Calculated net spin moment per atom and band gap of crystals of space group C2/c

For 6 crystals of space group C2/c, the table gives the net spin moment per atom and band gap. The calculations used r2SCAN as implemented in VASP. The structures used here had been relaxed with PBE. Unlike the other columns, the mean atomic mass comes from the formula, not from the calculations.

| crystal | mean atomic mass (u) | net moment per atom (μB) | band gap (eV) |
|---|---|---|---|
| Fe4B3 | 36.54 | 1.2 | 0.00 |
| KFeSe2 | 63.22 | 0.7 | 0.00 |
| Co4B3 | 38.31 | 0.5 | 0.00 |
| CdNiSi2O6 | 32.33 | 0.2 | 2.68 |
| CaNiSi2O6 | 25.09 | 0.2 | 3.15 |
| RbFeTe2 | 99.13 | 0.0 | 0.75 |

The band gap tends to fall as the net spin moment per atom rises. CaNiSi2O6 and RbFeTe2 go against this tendency. The net spin moment per atom of CaNiSi2O6 is larger (0.2 μB against 0.0 μB), yet its band gap is larger (3.15 eV against 0.75 eV).